Results for films that contain lead: density of states near the Fermi level and work function

The table lists the density of states near the Fermi level and work function of 14 films that contain lead, as calculated at the PBE level with GPAW 26.7.0. The geometries used were obtained from a preceding relaxation with PBEsol.

```
crystal          crystal structure                     film  DOS within 0.2 eV of the Fermi level (states/eV per atom)  work function (eV)
Cs2SnPbTe4(100)                  –   7 Å, Cs at the surface                                                       0.65                1.55
Sc2ZnPb(110)                P4/mmm                    9.8 Å                                                       1.09                3.91
LaMg2Ag4Pb(110)                  –  10 Å, Pb at the surface                                                       0.32                3.70
SrPb(010)                     Cmcm                   12.2 Å                                                       0.41                2.28
Pt4Si2GePb(010)                  –  12 Å, Pb at the surface                                                       0.40                4.07
PbBi(110)                   P4/mmm                   12.2 Å                                                       0.59                3.72
SiGe2Pb(11-20)                 R3m                    6.3 Å                                                       0.50                4.64
SnPb(11-20)                   R-3m                   10.2 Å                                                       0.55                3.76
Tl2SnPbTe4(100)                  –   7 Å, Tl at the surface                                                       0.70                4.30
SiGePbC(11-20)                 R3m                    5.7 Å                                                       0.55                4.52
Zr3PbSb2(001)                    –   8 Å, Pb at the surface                                                       0.84                3.81
BaHgPb(001)                   C2/m                   18.3 Å                                                       0.39                2.78
RhPb2(101)                  I4/mcm                    4.4 Å                                                       0.82                4.06
TaPbSe2(11-20)               P-6m2                    5.1 Å                                                       0.55                4.34
```

Of all entries, Sc2ZnPb(110) has the highest density of states near the Fermi level and LaMg2Ag4Pb(110) the lowest, with 1.09 states/eV per atom and 0.32 states/eV per atom respectively. The density of states near the Fermi level and the work function appear to be unrelated within this set.